### Overview of the band gap, electron affinity and mean nearest-neighbour distance of films that contain zirconium

The table below lists the band gap, electron affinity and mean nearest-neighbour distance of 7 films that contain zirconium, which I calculated with PBE in SIESTA.

```json
[
  {"crystal": "Zr3Hf2O10(100)", "crystal structure": "–", "film": "9 Å, Hf at the surface", "band gap (eV)": 3.1, "electron affinity (eV)": 2.0, "mean nearest-neighbour distance (Å)": 2.07},
  {"crystal": "ZrTiO4(010)", "crystal structure": "P2/c", "film": "11.0 Å", "band gap (eV)": 2.7, "electron affinity (eV)": 2.8, "mean nearest-neighbour distance (Å)": 1.93},
  {"crystal": "Zr3Ti2O10(100)", "crystal structure": "–", "film": "9 Å, Ti at the surface", "band gap (eV)": 1.6, "electron affinity (eV)": 4.3, "mean nearest-neighbour distance (Å)": 1.98},
  {"crystal": "Zr3Sn2O10(100)", "crystal structure": "–", "film": "9 Å, Sn at the surface", "band gap (eV)": 0.4, "electron affinity (eV)": 5.3, "mean nearest-neighbour distance (Å)": 2.11},
  {"crystal": "MgZrSb2(11-20)", "crystal structure": "R-3m", "film": "4.0 Å", "band gap (eV)": 0.9, "electron affinity (eV)": 4.0, "mean nearest-neighbour distance (Å)": 2.84},
  {"crystal": "Sr2ZrHfO6(001)", "crystal structure": "P2_1/c", "film": "5.9 Å", "band gap (eV)": 3.5, "electron affinity (eV)": 1.1, "mean nearest-neighbour distance (Å)": 2.09},
  {"crystal": "ZrO2(101)", "crystal structure": "P4_2/nmc", "film": "8.8 Å", "band gap (eV)": 3.5, "electron affinity (eV)": 3.1, "mean nearest-neighbour distance (Å)": 2.07}
]
```

Zr3Sn2O10(100) has the largest electron affinity in the table, at 5.3 eV, while the smallest electron affinity, 1.1 eV, belongs to Sr2ZrHfO6(001). Crystals with a larger band gap tend to have a smaller electron affinity, although the trend is not without exceptions. For ZrO2(101) and Zr3Hf2O10(100), the trend is reversed: ZrO2(101) has the larger band gap of the two (3.5 eV and 3.1 eV), but the electron affinity of ZrO2(101) (3.1 eV) is larger than that of Zr3Hf2O10(100) (2.0 eV).